Computed elastic constant C11 and lattice parameter a of crystals of space group P3m1 that contain nitrogen

The following values are calculated, not measured: elastic constant C11 and lattice parameter a for 10 crystals of space group P3m1 that contain nitrogen, obtained with PBEsol in VASP 6.6.1. The mean atomic mass is not a result of the calculations. It follows directly from the formula.

```
crystal,mean atomic mass (u),C11 (GPa),a (Å)
Al4PN3,22.6,249.50,3.27
B3AsPN,25.4,276.82,3.09
GaAlN2,31.2,363.23,3.15
MgGeN2,31.2,251.43,3.21
Al3AsPN,33.5,136.87,3.65
NbVN2,43.0,269.77,3.07
CdGeN2,53.3,174.28,3.28
ZrNbN,66.0,379.27,3.17
NbMoN,67.6,396.52,3.09
TaVN,82.0,485.79,2.99
```

The elastic constant C11 ranges from 136.87 GPa for Al3AsPN to 485.79 GPa for TaVN. There is a general tendency for the lattice parameter a to be smaller in crystals whose elastic constant C11 is higher, with some departures. An exception is ZrNbN: its elastic constant C11 (379.27 GPa) is higher than that of NbVN2 (269.77 GPa), yet its lattice parameter a (3.17 Å) is larger than that of NbVN2 (3.07 Å). A mean elastic constant C11 of 221.06 GPa is found for the 3 crystals that contain phosphorus, compared with 331.47 GPa for the remainder.